Minimum direct gap, formation energy and density of crystals of three elements from calculation

Using SIESTA 5.4.2 with vdW-DF-cx, the minimum direct gap, formation energy and density were calculated for 9 crystals of three elements, and the table below presents them side by side. While the other values are calculated, the mean atomic mass simply follows from the chemical formula of each crystal.

| crystal | structure | minimum direct gap (eV) | formation energy (eV/atom) | density (g/cm³) | mean atomic mass (u) |
|---|---|---|---|---|---|
| CsSrF3 | R-3c | 6.6 | -3.71 | 4.3 | 55.5 |
| ZrHfO4 | Cmmm | 3.5 | -3.66 | 7.3 | 55.6 |
| LaGaO3 | Imma | 3.5 | -2.93 | 7.2 | 51.3 |
| Mg2Zn5O7 | R3m | 1.2 | -2.02 | 4.8 | 34.8 |
| Zn5SeS4 | R3m | 1.7 | -0.91 | 4.4 | 53.4 |
| TiAl2Ru | F-43m | 0.5 | -0.56 | 5.9 | 50.7 |
| GeSnSe2 | Cm | 0.2 | -0.41 | 5.7 | 87.3 |
| Cu3AsS3 | R3c | 1.1 | -0.19 | 5.0 | 51.7 |
| ZnCdAs4 | F222 | 0.8 | -0.02 | 5.6 | 79.6 |

Of all the crystals in the table, ZnCdAs4 has the highest formation energy, at -0.02 eV/atom, whereas CsSrF3 has the lowest formation energy, at -3.71 eV/atom. A general trend links the two properties, in that a higher formation energy usually comes with a smaller minimum direct gap. Cu3AsS3 and TiAl2Ru run against this tendency. Cu3AsS3 has the higher formation energy (-0.19 eV/atom against -0.56 eV/atom), while its minimum direct gap of 1.1 eV is larger than the 0.5 eV of TiAl2Ru. The same reversal appears when ZnCdAs4 is compared with GeSnSe2. The formation energy of ZnCdAs4, -0.02 eV/atom, is higher than that of GeSnSe2, -0.41 eV/atom, whereas the minimum direct gap of ZnCdAs4 is larger, at 0.8 eV against 0.2 eV. The 3 crystals that contain oxygen have a mean formation energy of -2.87 eV/atom, compared with -0.97 eV/atom for the remaining ones.